Here are 15 films that contain nitrogen. We calculated their electron affinity, ionisation energy and minimum direct gap with LAK, using VASP. The structures weren't relaxed with the same method. That was done beforehand with r2SCAN.

```
crystal        crystal structure    film  electron affinity (eV)  ionisation energy (eV)  minimum direct gap (eV)
NaNO2(010)                  Imm2   8.1 Å                   4.386                    6.61                    2.270
B3P2N(100)                  Imm2   9.0 Å                   4.373                    5.96                    1.923
Al2PN(11-20)                P3m1   5.2 Å                   3.628                    5.66                    2.208
ScAl5N6(010)                C2/m  13.2 Å                   3.465                    4.85                    1.383
AlN(110)             zinc blende   6.2 Å                   2.927                    5.94                    3.271
Sc4AlN5(010)                Immm   8.9 Å                   2.899                    3.89                    0.992
NbN(110)                  I4_1md   6.1 Å                   2.656                    3.01                    0.351
Sc2AlN3(001)                C2/m  17.7 Å                   2.577                    3.81                    1.484
YN(001)                rock salt   9.7 Å                   2.546                    3.41                    0.863
Sc3InN4(100)              I4/mmm   4.5 Å                   2.460                    4.12                    1.657
ScGaN2(11-20)               P3m1  10.1 Å                   2.273                    4.52                    2.266
CaCN2(11-20)                R-3m   7.4 Å                   1.548                    4.75                    3.434
Li4HN(001)                I4_1/a   4.9 Å                   1.484                    2.58                    1.113
Li2CN2(100)               I4/mmm   3.7 Å                   1.314                    5.12                    3.808
BaCSNCl(010)              P2_1/m   7.0 Å                   1.289                    5.71                    4.455
```

Which crystal has the largest minimum direct gap? That's BaCSNCl(010), at 4.455 eV. The smallest belongs to NbN(110), at 0.351 eV. Put the ionisation energy next to the minimum direct gap. Mostly, when one goes up, so does the other. Here's an exception. The ionisation energy of B3P2N(100), 5.96 eV, is higher than the 4.75 eV of CaCN2(11-20). Even so, the minimum direct gap of B3P2N(100) is smaller: 1.923 eV, where CaCN2(11-20) has 3.434 eV. The ionisation energy of Al2PN(11-20) is 5.66 eV. For BaCSNCl(010) it's 5.71 eV. Almost the same. But the minimum direct gap is 2.208 eV for one and 4.455 eV for the other. There are 3 crystals here that contain carbon. On average their minimum direct gap is 3.899 eV, against 1.648 eV for the remaining ones.